Calculated lattice parameter a and band gap of crystals with the fluorite structure

Calculations with LAK, run in VASP 6.6.1, supply the lattice parameter a and band gap of the 12 crystals with the fluorite structure in the table.

| crystal | a (Å) | band gap (eV) |
|---|---|---|
| NiW2 | 5.81 | 0.000 |
| TiH2 | 4.44 | 0.000 |
| CdBr2 | 7.04 | 1.075 |
| CeO2 | 5.49 | 2.143 |
| ZrO2 | 5.14 | 3.898 |
| CaBr2 | 7.17 | 4.423 |
| HfO2 | 5.07 | 4.479 |
| ThO2 | 5.65 | 4.951 |
| PbF2 | 5.97 | 5.016 |
| SrCl2 | 7.01 | 5.885 |
| BaF2 | 6.22 | 6.942 |
| CaF2 | 5.44 | 7.688 |

TiH2 has the smallest lattice parameter a of the set and CaBr2 the largest, with 4.44 Å and 7.17 Å. Across the table, the band gap and the lattice parameter a appear unrelated.

The 4 crystals that contain oxygen have a mean lattice parameter a of 5.34 Å, the others one of 6.14 Å. With almost equal band gap (4.423 eV for CaBr2, 4.479 eV for HfO2), the two crystals still reach quite different values of lattice parameter a, 7.17 Å and 5.07 Å.